**Results for films that contain tellurium: ionisation energy, electron affinity and minimum direct gap**

This table gives the ionisation energy, electron affinity and minimum direct gap for 7 films that contain tellurium. The values come from calculations with r2SCAN+D4, done in VASP. The structures used here come from an earlier relaxation with r2SCAN.

| crystal | crystal structure | film | ionisation energy (eV) | electron affinity (eV) | minimum direct gap (eV) |
|---|---|---|---|---|---|
| Hg2TeS(11-20) | R3m | 8.8 Å | 5.394 | 4.40 | 0.99 |
| HgCdTe2(110) | Pmc2_1 | 11.9 Å | 5.310 | 4.22 | 1.09 |
| CdTe(10-10) | wurtzite | 7.9 Å | 5.556 | 3.76 | 1.80 |
| Cd2TeSe(100) | P4/nmm | 8.3 Å | 5.072 | 3.75 | 1.32 |
| Bi2TeO2(101) | I4/mmm | 11.4 Å | 4.137 | 3.29 | 1.08 |
| YbTe(001) | rock salt | 6.2 Å | 5.190 | 2.86 | 2.33 |
| MgTe(11-20) | wurtzite | 11.5 Å | 6.137 | 2.83 | 3.31 |

The minimum direct gap of MgTe(11-20) is 3.31 eV, the largest in the table. The minimum direct gap of Hg2TeS(11-20) is 0.99 eV, the smallest. The table shows an inverse link. A larger minimum direct gap mostly comes with a smaller electron affinity. Compare CdTe(10-10) with Bi2TeO2(101). The minimum direct gap is larger for CdTe(10-10) (1.80 eV) than for Bi2TeO2(101) (1.08 eV). Still, the electron affinity of CdTe(10-10) is larger, at 3.76 eV against 3.29 eV. The minimum direct gap is almost equal for HgCdTe2(110) (1.09 eV) and Bi2TeO2(101) (1.08 eV). The electron affinity, however, is 4.22 eV for HgCdTe2(110) and 3.29 eV for Bi2TeO2(101).